**Computed band gap, ionisation energy and electron affinity for a set of films with (11-20) faces**

All entries in the table below, the band gap, ionisation energy and electron affinity of 10 films with (11-20) faces, are results of calculations with PBE0@PBE performed in GPAW. The geometries used here come from an earlier relaxation with PBEsol.

| crystal | crystal structure | film | band gap (eV) | ionisation energy (eV) | electron affinity (eV) |
|---|---|---|---|---|---|
| Al2O3(11-20) | R-3c | 9.6 Å | 5.8 | 8.679 | 2.88 |
| LiTaO3(11-20) | R3c | 7.7 Å | 5.7 | 8.599 | 2.93 |
| ZnCdSeS(11-20) | P3m1 | 6.1 Å | 3.8 | 7.040 | 3.21 |
| MgCdTe2(11-20) | P3m1 | 6.9 Å | 3.6 | 6.444 | 2.80 |
| Zn2PI(11-20) | P3m1 | 6.0 Å | 3.6 | 6.481 | 2.89 |
| CdSe(11-20) | wurtzite | 6.4 Å | 3.3 | 6.787 | 3.50 |
| AlBAs2(11-20) | R3m | 3.7 Å | 2.9 | 6.253 | 3.35 |
| AlIn2Sb3(11-20) | P3m1 | 4.5 Å | 2.4 | 5.542 | 3.13 |
| K4ZnAs2(11-20) | R-3m | 11.4 Å | 1.8 | 3.599 | 1.83 |
| Ga3As2P(11-20) | P3m1 | 5.9 Å | 1.5 | 5.869 | 4.34 |

The ionisation energy and the band gap broadly go together: where the ionisation energy is higher, the band gap is usually larger as well. The tendency breaks down for CdSe(11-20) and MgCdTe2(11-20): CdSe(11-20) has the higher ionisation energy of the two (6.787 eV against 6.444 eV), yet its band gap (3.3 eV) is smaller than that of MgCdTe2(11-20) (3.6 eV). For the 3 crystals that contain arsenic, the band gap averages 2.1 eV. The other crystals in the table average 4.0 eV.